### Band gap and mean nearest-neighbour distance for a set of films that contain oxygen

For 10 films that contain oxygen, the band gap and mean nearest-neighbour distance were calculated with HSE06 in VASP 6.6.1, and the results are collected in the table.

| crystal | crystal structure | film | band gap (eV) | mean nearest-neighbour distance (Å) |
|---|---|---|---|---|
| ZrGeO4(101) | I4_1/a | 13.3 Å | 5.2 | 1.8160 |
| Ta2ZnO6(100) | P4_2/mnm | 7.1 Å | 4.8 | 1.8923 |
| NbAlO4(010) | P2_12_12 | 9.9 Å | 4.0 | 1.8512 |
| SiGeN2O(010) | Cc | 8.5 Å | 3.9 | 1.6725 |
| LiInSi2O6(001) | C2/c | 7.6 Å | 3.3 | 1.6798 |
| In2O3(0001) | R-3c | 9.7 Å | 2.9 | 2.0728 |
| TaNO(100) | P2_1/c | 9.8 Å | 2.7 | 1.9764 |
| KTlO(010) | C2/m | 3.6 Å | 2.5 | 2.4436 |
| SnO2(101) | rutile | 8.0 Å | 2.2 | 2.0201 |
| La2O3(10-11) | P-3m1 | 11.8 Å | 1.8 | 2.2810 |

There is a tendency for the mean nearest-neighbour distance to be smaller where the band gap is larger. The trend does not hold everywhere. Compared with LiInSi2O6(001), Ta2ZnO6(100) has a larger band gap (4.8 eV against 3.3 eV), but its mean nearest-neighbour distance is larger (1.8923 Å against 1.6798 Å). Among these crystals, the mean nearest-neighbour distance is largest for KTlO(010) and smallest for SiGeN2O(010), at 2.4436 Å and 1.6725 Å respectively.